Density and lattice parameter a for a set of crystals with the cubic Laves structure: calculated values

For 12 crystals with the cubic Laves structure, the density and lattice parameter a were calculated with SevenNet-0 using SevenNet. The results are collected in the following table.

```
crystal  density (g/cm³)   a (Å)
HfCo2               12.1  6.8831
HfMo2               11.3  7.5859
LuCo2               11.1  7.0527
TaV2                10.3  7.1362
HfV2                 9.5  7.3172
ScCo2                6.7  6.8689
ScNi2                6.6  6.8977
ErAl2                6.2  7.8160
SrAl2                3.3  8.2872
ScAl2                3.0  7.5872
CaAl2                2.4  8.0199
Li2Mg                1.1  7.7924
```

The lattice parameter a ranges from 6.8689 Å for ScCo2 to 8.2872 Å for SrAl2. Crystals with a higher density tend to have a smaller lattice parameter a, although the relation is not strict. One departure from the trend concerns HfMo2 and ScCo2. With a density of 11.3 g/cm³, HfMo2 lies above ScCo2 at 6.7 g/cm³, but its lattice parameter a, 7.5859 Å, is larger than that of ScCo2, 6.8689 Å. The comparison of SrAl2 with Li2Mg gives a further counterexample. Here SrAl2 has the higher density (3.3 g/cm³ versus 1.1 g/cm³), and its lattice parameter a, at 8.2872 Å, is nevertheless larger than the value of 7.7924 Å for Li2Mg. Among the crystals in the table, 4 contain aluminium. Their mean lattice parameter a is 7.9276 Å, while that of the rest is 7.1918 Å.